# Results for crystals that contain oxygen: density, mean nearest-neighbour distance, minimum direct gap and formation energy

We computed density, mean nearest-neighbour distance, minimum direct gap and formation energy with vdW-DF-cx in SIESTA for 9 crystals that contain oxygen, and the table gives the results.

| crystal | structure | density (g/cm³) | mean nearest-neighbour distance (Å) | minimum direct gap (eV) | formation energy (eV/atom) |
|---|---|---|---|---|---|
| Bi2SeO2 | I4/mmm | 9.25 | 2.54 | 1.3 | -1.082 |
| SnO | Pbcm | 6.29 | 2.19 | 1.9 | -1.364 |
| TaPb2BiO6 | R-3 | 9.89 | 2.15 | 2.0 | -1.998 |
| AlGaCu2O4 | P-3m1 | 5.63 | 1.89 | 2.0 | -1.802 |
| MgPbO2 | P4mm | 6.64 | 2.14 | 2.2 | -1.746 |
| NbAlO4 | P2_12_12 | 4.97 | 1.93 | 2.4 | -2.949 |
| AlBiO3 | R-3c | 8.63 | 2.02 | 2.6 | -2.247 |
| KNO3 | R3m | 2.22 | 1.60 | 2.8 | -1.187 |
| LiScNbAlO6 | Pm | 3.60 | 1.90 | 3.8 | -3.087 |

There is a clear tendency in the table for a larger minimum direct gap to come with a smaller mean nearest-neighbour distance. Look at AlBiO3 and AlGaCu2O4 to see that the rule is not strict: AlBiO3 has a larger minimum direct gap (2.6 eV against 2.0 eV), but a larger mean nearest-neighbour distance (2.02 Å against 1.89 Å).